The table below covers 10 crystals that contain germanium. The minimum direct gaps in it were calculated with PBEsol, using SIESTA. You get the mean atomic mass straight from the formula, so it isn't a calculated result.

| crystal | structure | mean atomic mass (u) | minimum direct gap (eV) |
|---|---|---|---|
| SiGe3O8 | C2 | 31.16 | 3.8 |
| ZrGeO3 | Amm2 | 42.37 | 2.9 |
| ZrSi2GeO8 | Pm | 29.00 | 1.4 |
| YTaGe2O6 | Fm-3m | 51.11 | 1.3 |
| Zn2SiGeP4 | Pc | 44.42 | 1.3 |
| PtGeSe | Pca2_1 | 115.56 | 1.0 |
| SiGePbN4 | I2_12_12_1 | 51.99 | 0.6 |
| Ge4SnTe2Se3 | R3m | 90.13 | 0.4 |
| Ru4Si3Ge | R3 | 70.15 | 0.3 |
| GePbC2 | P3m1 | 75.96 | 0.3 |

For the minimum direct gap, the 4 crystals that contain oxygen give a mean of 2.4 eV, and all the others a mean of 0.7 eV. If you sort by mean atomic mass, the minimum direct gap mostly goes down, so a higher mean atomic mass tends to come with a smaller minimum direct gap. Against the trend, PtGeSe has a higher mean atomic mass than Ru4Si3Ge, 115.56 u against 70.15 u, and a minimum direct gap that is larger, 1.0 eV against 0.3 eV.